The band gaps shown here for 16 crystals of four elements come from PBE0@PBE calculations run in GPAW 26.7.0. These calculations start from structures that were relaxed with PBE+D3(BJ) beforehand. The mean atomic mass column comes straight from the chemical formula, not from the calculations.

```
crystal       structure  band gap (eV)  mean atomic mass (u)
InAuP2O6             C2            2.4                  47.0
Al4TeSe2S            P3            2.4                  53.2
YAgH4O4            P2/m            4.2                  26.5
W2Mo2SeS7            Pm            1.9                  71.9
WMo3Se3S5            Pm            1.9                  72.4
Sb2TeSeS            R3m            1.1                  96.4
NaBH4O4          P2_1/c            7.8                  10.2
LuAgH2F2            R3m            3.9                  53.8
WMoTe2S2           P3m1            1.1                  99.9
WMoTeS3            P3m1            1.6                  83.9
ZrHfSnSe6          P3m1            1.6                  95.8
Bi2Sb2Te3Se3         Pm            0.7                 128.1
Ga4TeSe2S          P2/m            2.1                  74.6
InBiTeSe2           R3m            1.2                 121.9
WMoSe2S2           P3m1            1.8                  83.6
Li2H2SeO             Pm            3.8                  18.5
```

NaBH4O4 comes out on top for band gap with 7.8 eV, while Bi2Sb2Te3Se3 sits at the bottom with 0.7 eV. In most cases, the crystals with a higher mean atomic mass show a smaller band gap. LuAgH2F2 and InAuP2O6 go against the trend. With 53.8 u against 47.0 u, LuAgH2F2 has the higher mean atomic mass, yet its band gap of 3.9 eV is larger than the 2.4 eV of InAuP2O6.